For 8 films with (110) faces, we report the density of states near the Fermi level and net spin moment per atom as obtained from calculations with PBE, run in SIESTA 5.4.2. The calculations start from crystal structures that had previously been relaxed with PBEsol.

```
crystal       crystal structure    film  DOS within 0.2 eV of the Fermi level (states/eV per atom)  net moment per atom (μB)
Fe3Si(110)                Fm-3m   3.9 Å                                                      1.083                       1.7
CoNiPd(110)                I4mm   7.3 Å                                                      1.199                       1.0
AlCoCu(110)        half-Heusler   3.9 Å                                                      0.970                       0.3
Co3Pd(110)                 Pmmm   4.1 Å                                                      1.055                       1.5
FeNi(110)                P4/mmm  10.5 Å                                                      0.797                       1.7
Fe(110)                     bcc  13.8 Å                                                      1.004                       2.3
ZnFeNi2(110)               Pmmm   6.1 Å                                                      0.717                       0.9
Mn2RuSi(110)              F-43m   4.0 Å                                                      1.092                       1.6
```

The density of states near the Fermi level is highest for CoNiPd(110), with 1.199 states/eV per atom, and lowest for ZnFeNi2(110), with 0.717 states/eV per atom. There is no evident connection between the net spin moment per atom and the density of states near the Fermi level of the crystals listed here. The mean density of states near the Fermi level is 0.900 states/eV per atom among the 4 crystals that contain iron and 1.079 states/eV per atom among the rest.